Table of crystals of four elements with density and Young's modulus

We tabulate the density and Young's modulus for 7 crystals of four elements. Every entry was calculated. The method is PET-OMat-S, and the program is UPET 0.3.1.

```
crystal     structure  density (g/cm³)  Young's modulus (GPa)
AlRhRuW          P4mm             12.1                    309
Fe6Co4NiPt       C2/m              9.5                    147
NiPdPt4Si3         Pm             13.4                    146
AlGa3InAs5        R3m              4.8                     86
Ni4CuAgSb2         Pm              9.4                     85
Li2AlGa2Sn         Cm              4.2                     47
Li4Ag2BiSb      P-4m2              6.2                     34
```

Of all crystals here, AlRhRuW has the highest Young's modulus. Its value is 309 GPa. The lowest Young's modulus is that of Li4Ag2BiSb, at 34 GPa. The density mostly grows with the Young's modulus. A few crystals may break this pattern. AlRhRuW and NiPdPt4Si3 go against this tendency. AlRhRuW has the higher Young's modulus, 309 GPa against 146 GPa. Yet its density is lower, 12.1 g/cm³ against 13.4 g/cm³. Compare Fe6Co4NiPt with NiPdPt4Si3. Their Young's moduli are close, 147 GPa and 146 GPa. Their densities are not, 9.5 g/cm³ and 13.4 g/cm³.